Table of defect formation energy and maximum shift of a host atom for hydrogen interstitials in crystals that contain oxygen

This table covers 10 hydrogen interstitials in crystals that contain oxygen. For each crystal it gives the defect formation energy and maximum shift of a host atom. The values come from calculations with MACE-MPA-0, run in MACE.

```
crystal,crystal structure,defect,defect formation energy (eV),max. shift of a host atom (Å)
Sr3AlO,Pm-3m,"H interstitial, cell of 41 atoms",-0.500,0.1
HfGe2SnO8,I-4,"H interstitial, cell of 25 atoms",0.179,0.2
Y2TaNbO8,C2,"H interstitial, cell of 25 atoms",0.375,0.2
In2O3,R-3c,"H interstitial, cell of 41 atoms",0.229,0.3
LiIO3,P6_3,"H interstitial, cell of 31 atoms",-0.800,0.3
SnO2,P4_2/mnm,"H interstitial, +3% biaxial strain in the (001) plane, cell of 25 atoms",0.013,0.3
Mg2Zn2CdO5,R3m,"H interstitial, cell of 31 atoms",0.111,0.4
TaNbO5,Cm,"H interstitial, cell of 29 atoms",-0.382,0.4
ZrHf3O8,I-42m,"H interstitial, cell of 25 atoms",0.659,0.5
Ag2O,Pn-3m,"H interstitial, cell of 25 atoms",-0.272,1.1
```

The largest maximum shift of a host atom belongs to the H interstitial in Ag2O. The smallest maximum shift of a host atom belongs to the H interstitial in Sr3AlO. In this table, the defect formation energy and the maximum shift of a host atom show no clear relation.

All defects here carry no charge. The energies refer to exchanging atoms with the pure elements.